### Computed band gap and electron affinity of films that contain tellurium

For 12 films that contain tellurium I ran r2SCAN calculations in GPAW. The table gives the resulting band gap and electron affinity.

| crystal | crystal structure | film | band gap (eV) | electron affinity (eV) |
|---|---|---|---|---|
| ZnTe(110) | zinc blende | 8.6 Å | 2.338 | 3.12 |
| Pb2TeS(11-20) | R-3m | 8.9 Å | 1.417 | 3.42 |
| Zn3Te2Se(11-20) | P3m1 | 6.4 Å | 2.088 | 3.53 |
| Cs2Te3(110) | Cmc2_1 | 13.7 Å | 1.029 | 3.08 |
| MgTe(10-10) | wurtzite | 15.8 Å | 3.073 | 3.00 |
| MgCdHgTe3(010) | Imm2 | 4.6 Å | 1.996 | 3.62 |
| Pb4Te2SeS(010) | C2/m | 6.6 Å | 0.169 | 4.31 |
| ZnHgTeSe(11-20) | P3m1 | 4.3 Å | 2.310 | 3.57 |
| MgHgTeSe(11-20) | R3m | 4.4 Å | 2.473 | 3.40 |
| Rb2TeCl6(111) | Fm-3m | 6.1 Å | 2.946 | 3.35 |
| InCuTe2(110) | I-42d | 8.9 Å | 1.024 | 3.84 |
| Pb4Te3S(100) | C2/m | 14.5 Å | 1.245 | 4.12 |

The electron affinity is largest for Pb4Te2SeS(010), with 4.31 eV, and smallest for MgTe(10-10), with 3.00 eV. Where the electron affinity is larger, the band gap is mostly smaller. ZnHgTeSe(11-20) and Cs2Te3(110) go against this. ZnHgTeSe(11-20) has the larger electron affinity (3.57 eV against 3.08 eV), yet its band gap is larger: 2.310 eV against 1.029 eV.